For 13 crystals of space group P4/mmm, the maximum zone-centre phonon frequency without LO shift, elastic constant C13 and elastic constant C33 were calculated with PET-MAD-S 1.6 using UPET. The results are given in the table below.

| crystal | max. phonon at Γ, no LO shift (cm⁻¹) | C13 (GPa) | C33 (GPa) |
|---|---|---|---|
| Sr2LuVO6 | 785.90 | 54 | 324.2 |
| Ba2TiMoO6 | 530.99 | 101 | 289.8 |
| LiCuCl2 | 227.35 | 39 | 68.7 |
| CsNaF2 | 272.53 | 15 | 66.4 |
| LaPd2Sn | 148.94 | 60 | 103.3 |
| LaYNi2S6 | 431.32 | 74 | 171.4 |
| Ba2VInO6 | 728.69 | 79 | 234.6 |
| MgZn3Sb2S | 292.50 | 23 | 139.4 |
| Cs2NaBiF6 | 440.82 | 15 | 39.8 |
| LiCu4As2P | 508.03 | 51 | 124.1 |
| Y2Sc5GaN8 | 642.12 | 97 | 381.3 |
| Tl2BrCl | 125.76 | 13 | 41.2 |
| CsMg4AsN2 | 474.97 | 5 | 70.0 |

Crystals with a higher maximum zone-centre phonon frequency without LO shift generally had a higher elastic constant C33, although the trend was not strict. For Cs2NaBiF6 and LaPd2Sn, the relation was reversed: Cs2NaBiF6 had the higher maximum zone-centre phonon frequency without LO shift (440.82 cm⁻¹, compared with 148.94 cm⁻¹), yet its elastic constant C33 (39.8 GPa) was lower than that of LaPd2Sn (103.3 GPa). CsMg4AsN2 and MgZn3Sb2S were also an exception: CsMg4AsN2 had the higher maximum zone-centre phonon frequency without LO shift (474.97 cm⁻¹ against 292.50 cm⁻¹), yet its elastic constant C33 was lower than that of MgZn3Sb2S (70.0 GPa against 139.4 GPa).